Calculated defect formation energy, maximum shift of a host atom and outward shift of the neighbours for point defects in crystals that contain iron

This memo covers 9 point defects in crystals that contain iron. For each one the table gives defect formation energy, maximum shift of a host atom and outward shift of the neighbours, as calculated with PBE in VASP 6.6.1.

| crystal | crystal structure | defect | defect formation energy (eV) | max. shift of a host atom (Å) | mean outward shift of neighbours (Å) |
|---|---|---|---|---|---|
| FeS2 | Pnnm | S-on-Fe antisite, +2% biaxial strain in the (001) plane, cell of 24 atoms | 6.203 | 0.163 | 0.16 |
| Mg6CdFeO8 | P4/mmm | Fe-on-Mg antisite (site 3 of 3), cell of 32 atoms | 3.506 | 0.146 | 0.07 |
| Fe2As | P4/nmm | As-on-Fe antisite (9-fold site), cell of 24 atoms | 0.945 | 0.172 | 0.05 |
| FePd | P4/mmm | Pd-on-Fe antisite, +1.2% biaxial strain in the (001) plane, cell of 32 atoms | -0.005 | 0.044 | 0.03 |
| FeCo | CsCl type | Co-on-Fe antisite, cell of 32 atoms | 0.460 | 0.029 | 0.02 |
| MnAlFe2 | Heusler | Fe-on-Mn antisite, cell of 32 atoms | 0.316 | 0.004 | 0.00 |
| LuGaFeO4 | R3m | Fe-on-Lu antisite, cell of 28 atoms | 6.109 | 0.183 | -0.01 |
| FeAs2 | Pnnm | Fe vacancy, cell of 23 atoms | 1.354 | 0.103 | -0.04 |
| NbFeSb | half-Heusler | Fe vacancy, cell of 23 atoms | 2.839 | 0.094 | -0.05 |

Of all the crystals listed, the S-on-Fe antisite in FeS2 has the highest defect formation energy (6.203 eV) and the Pd-on-Fe antisite in FePd the lowest (-0.005 eV). In most cases a larger maximum shift of a host atom goes along with a higher defect formation energy. The As-on-Fe antisite in Fe2As goes against this: its maximum shift of a host atom is larger than that of the Fe-on-Mg antisite in Mg6CdFeO8 (0.172 Å against 0.146 Å), yet its defect formation energy is lower (0.945 eV against 3.506 eV). Quick note on the defects: they are neutral, and the energies assume exchange of atoms with the pure elements.